Crystals that contain selenium compared by shear modulus and volume per atom

This covers 8 crystals that contain selenium. The shear modulus and volume per atom in the table were all obtained from PBEsol calculations in the unnamed code.

| crystal | structure | shear modulus (GPa) | volume per atom (Å³) |
|---|---|---|---|
| SnSe2 | Pbca | 3 | 28.29 |
| K4Se3S3 | P1 | 10 | 28.15 |
| GaInAg2TeSe3 | P1 | 16 | 27.09 |
| CdCu2SnSe3S | Cm | 22 | 23.12 |
| BaSe3 | P4/mbm | 30 | 25.89 |
| Sn3PbSe3S | P4/mmm | 31 | 26.16 |
| ZrHfSe4 | P2_1/m | 33 | 22.38 |
| Sc2PSe | R-3m | 64 | 18.91 |

- The volume per atom and the shear modulus tend to move in opposite directions here. Where the volume per atom is larger, the shear modulus is usually lower.
- Sn3PbSe3S doesn't fit that tendency. Its volume per atom is larger than that of CdCu2SnSe3S (26.16 Å³ against 23.12 Å³), yet its shear modulus is higher (31 GPa against 22 GPa).
- The largest volume per atom here belongs to SnSe2, at 28.29 Å³. The smallest volume per atom belongs to Sc2PSe, at 18.91 Å³.